**Films that contain platinum: net spin moment per atom and density of states near the Fermi level**

Using Quantum ESPRESSO 7.5 at the PBEsol level, we calculated the net spin moment per atom and density of states near the Fermi level of 10 films that contain platinum. The values are listed below.

| crystal | crystal structure | film | net moment per atom (μB) | DOS within 0.2 eV of the Fermi level (states/eV per atom) |
|---|---|---|---|---|
| FePt(110) | – | 8 Å, Fe at the surface | 1.71 | 1.094 |
| Fe2PdPt(110) | Pmmm | 8.7 Å | 1.69 | 0.905 |
| MnFe3NiPt(110) | P4mm | 3.6 Å | 2.32 | 1.112 |
| Co3Pt2Si(110) | – | 11 Å, Si at the surface | 0.85 | 1.279 |
| VPtSi(10-10) | P6_3/mmc | 10.9 Å | 0.07 | 0.919 |
| Co2CuPt(110) | Pmmm | 4.2 Å | 1.05 | 1.066 |
| Ni6Pt(100) | C2/m | 15.0 Å | 0.62 | 1.650 |
| CoPt(110) | – | 11 Å, Pt at the surface | 1.18 | 1.253 |
| Ti2Co3Pt3(111) | – | 8 Å, Pt at the surface | 0.40 | 0.849 |
| Ni5Pt(100) | C2/m | 6.1 Å | 0.66 | 1.835 |

The highest density of states near the Fermi level here is that of Ni5Pt(100), 1.835 states/eV per atom, and the lowest is found for Ti2Co3Pt3(111), 0.849 states/eV per atom. For this set of crystals, the density of states near the Fermi level neither rises nor falls consistently with the net spin moment per atom.